**Calculated maximum shift of a host atom, maximum gap near the Fermi level, defect formation energy and outward shift of the neighbours for point defects in crystals that contain molybdenum**

For 9 point defects in crystals that contain molybdenum we calculated maximum shift of a host atom, maximum gap near the Fermi level, defect formation energy and outward shift of the neighbours with PBE+D3(BJ), using VASP, and collected the results in the table.

| crystal | crystal structure | defect | max. shift of a host atom (Å) | max. gap near the Fermi level (eV) | defect formation energy (eV) | mean outward shift of neighbours (Å) |
|---|---|---|---|---|---|---|
| WMoTeSe3 | P3m1 | Se vacancy (site 1 of 3), cell of 23 atoms | 0.096 | 0.280 | 3.5 | -0.08 |
| W2Mo2Se7S | P3m1 | Se vacancy (site 4 of 7), cell of 35 atoms | 0.089 | 0.606 | 3.1 | -0.08 |
| W3MoSe8 | P-6m2 | Se vacancy (site 3 of 4), cell of 35 atoms | 0.089 | 0.661 | 3.2 | -0.08 |
| MoS2 | R3m | S vacancy (site 2 of 2), +1.5% biaxial strain in the (0001) plane, cell of 35 atoms | 0.072 | 0.317 | 1.8 | -0.01 |
| WMoSe4 | P-6m2 | Mo vacancy, +0.75% biaxial strain in the (0001) plane, cell of 23 atoms | 0.061 | 0.228 | 5.3 | -0.06 |
| WMo3Se2S6 | Pmm2 | S vacancy (next to 1 Mo and 2 W), cell of 23 atoms | 0.051 | 0.269 | 3.5 | -0.03 |
| WMo3Te2Se3S3 | Pm | S-on-Se antisite (site 3 of 3), cell of 24 atoms | 0.038 | 0.502 | -0.4 | -0.02 |
| Mo2SeS3 | Pmn2_1 | S-on-Se antisite, cell of 24 atoms | 0.024 | 0.792 | -0.5 | -0.02 |
| Mo2TeSeS2 | P3m1 | S-on-Se antisite, −3% biaxial strain in the (0001) plane, cell of 24 atoms | 0.019 | 0.545 | -0.5 | -0.02 |

The defect formation energy and the maximum gap near the Fermi level tend to move in opposite directions: a higher defect formation energy usually comes with a smaller maximum gap near the Fermi level. The Se vacancy in W3MoSe8 and the S-on-Se antisite in WMo3Te2Se3S3 go against this. The defect formation energy is 3.2 eV for the Se vacancy in W3MoSe8 and -0.4 eV for the S-on-Se antisite in WMo3Te2Se3S3, while the maximum gap near the Fermi level is 0.661 eV for the Se vacancy in W3MoSe8 and 0.502 eV for the S-on-Se antisite in WMo3Te2Se3S3, so the Se vacancy in W3MoSe8 has the larger maximum gap near the Fermi level despite its higher defect formation energy. No crystal here exceeds the maximum gap near the Fermi level of the S-on-Se antisite in Mo2SeS3, which is 0.792 eV, and none falls below that of the Mo vacancy in WMoSe4, which is 0.228 eV. We treat the defects as neutral, with energies for atoms exchanged with the pure elements.